Films with (0001) faces: mean nearest-neighbour distance and surface energy from calculation

Using MACE, the mean nearest-neighbour distance and surface energy of the 14 films with (0001) faces collected in this table were computed with MACE-MPA-0.

| crystal | crystal structure | film | mean nearest-neighbour distance (Å) | surface energy (J/m²) |
|---|---|---|---|---|
| CO2(0001) | P3_121 | 4.6 Å | 1.30 | -1.0 |
| TiOF(0001) | R-3m | 11.5 Å | 2.09 | -0.1 |
| Bi(0001) | R-3m | 3.9 Å | 3.09 | 0.2 |
| Li2AuP(0001) | P6_3/mmc | 11.6 Å | 2.53 | 0.4 |
| Ag(0001) | P6_3/mmc | 7.2 Å | 2.94 | 0.7 |
| Nb3Te4(0001) | P6_3/m | 9.1 Å | 2.76 | 0.7 |
| Cu3Sn(0001) | P6_3/mmc | 6.4 Å | 2.65 | 0.8 |
| Ni3S2(0001) | R32 | 9.3 Å | 2.22 | 1.2 |
| Pt4B(0001) | R-3m | 5.3 Å | 2.29 | 1.2 |
| Rh(0001) | hcp | 6.5 Å | 2.71 | 1.8 |
| Ge3N4(0001) | P6_3/m | 7.7 Å | 1.81 | 1.8 |
| NbSi2(0001) | P6_422 | 6.6 Å | 2.60 | 1.9 |
| SiO2(0001) | P3_221 | 5.5 Å | 1.58 | 2.2 |
| Ta2Co9W(0001) | R-3m | 6.1 Å | 2.54 | 2.6 |

The lowest surface energy is found for CO2(0001) (-1.0 J/m²), the highest surface energy for Ta2Co9W(0001) (2.6 J/m²). Here the surface energy and the mean nearest-neighbour distance appear to be largely unrelated.